# Crystals of space group C2: calculated density and mean nearest-neighbour distance

The values of density and mean nearest-neighbour distance below were calculated, not measured. They cover 11 crystals of space group C2 and were obtained with vdW-DF-cx in SIESTA 5.4.2. The mean atomic mass column is derived from the formula alone.

| crystal | mean atomic mass (u) | density (g/cm³) | mean nearest-neighbour distance (Å) |
|---|---|---|---|
| GeC2O6 | 21.4 | 3.957 | 1.44 |
| MnNiP2S6 | 36.8 | 3.228 | 2.15 |
| FeNiP2S6 | 36.9 | 3.334 | 2.15 |
| SeS | 55.5 | 4.090 | 2.33 |
| Cd4P6ICl | 66.5 | 4.894 | 2.44 |
| TiTaSi2Ge2 | 71.7 | 7.838 | 2.59 |
| TaVSi2Ge2 | 72.2 | 8.170 | 2.56 |
| ZrTaSi2Ge2 | 78.9 | 8.076 | 2.64 |
| HfTaSi2Ge2 | 93.5 | 9.662 | 2.63 |
| Zn2Pb2As3P | 100.1 | 6.237 | 2.49 |
| Te2Se | 111.4 | 6.152 | 2.78 |

On the whole, the mean atomic mass follows the mean nearest-neighbour distance upward. The tendency does not hold for TiTaSi2Ge2 and Zn2Pb2As3P. TiTaSi2Ge2 has a larger mean nearest-neighbour distance (2.59 Å vs. 2.49 Å). Its mean atomic mass is nonetheless lower (71.7 u vs. 100.1 u). Some of these crystals exist only on paper. Calculations like these cannot show which of them can be made.